### Calculated effective hole mass and band gap for crystals of space group Cc

The effective hole mass and band gap of 7 crystals of space group Cc were calculated with GLLB-SC, using GPAW 26.7.0, and are given in the table. Relaxation of the structures was done earlier, with r2SCAN. Mean atomic mass is taken from the formula alone.

```
crystal   mean atomic mass (u)  hole mass (mₑ)  band gap (eV)
ZnSiAsP                   49.8             0.3           2.01
Ga3As2P                   65.0             0.2           1.61
Ga2Se3                    75.3             0.4           2.23
TiGeN2O                   32.9             2.3           4.44
MgZn3O4                   35.6             0.8           3.26
Ga2TeSeS                  75.6             0.5           3.10
Na4SnO3                   32.3             2.2           4.01
```

Band gap spans from 1.61 eV for Ga3As2P to 4.44 eV for TiGeN2O. Every crystal holds the same rank in band gap as in effective hole mass. Crystals that contain oxygen (3 of them) average 3.90 eV in band gap. The others average 2.24 eV.